Calculated refractive index at 193 nm and refractive index at 589 nm of crystals that contain oxygen

The calculations cover 11 crystals that contain oxygen. They were run with r2SCAN (shifted to the QSGW gap) in VASP. The table collects the resulting refractive index at 193 nm and refractive index at 589 nm.

| crystal | structure | refractive index at 193 nm | refractive index at 589 nm |
|---|---|---|---|
| La2ScAlO6 | R-3 | 2.346 | 1.980 |
| TiGeO3 | cubic perovskite | 2.397 | 2.876 |
| Ti2SnPbO6 | I4mm | 2.878 | 2.328 |
| La2AlGaO6 | R-3 | 2.306 | 1.968 |
| PbTiO3 | P4mm | 3.259 | 2.276 |
| LaScAl2O6 | P-3m1 | 2.104 | 1.820 |
| GeCO4 | I-4 | 1.671 | 1.579 |
| Ba2BiSbO6 | R-3 | 2.518 | 2.086 |
| GeSiO3 | cubic perovskite | 3.186 | 2.414 |
| SiGeO4 | I-4 | 1.490 | 1.430 |
| La2AlInO6 | R-3 | 2.306 | 1.946 |

PbTiO3 has the highest refractive index at 193 nm here, 3.259. SiGeO4 has the lowest, 1.490. A higher refractive index at 193 nm usually means a higher refractive index at 589 nm in this table. The link is a tendency, not an exact one. One exception is PbTiO3 against TiGeO3. PbTiO3 has the higher refractive index at 193 nm (3.259 against 2.397). Yet its refractive index at 589 nm is lower: 2.276 against 2.876. Among the crystals that contain titanium, 3 in all, the mean refractive index at 193 nm is 2.845. Among the remaining ones it is 2.241.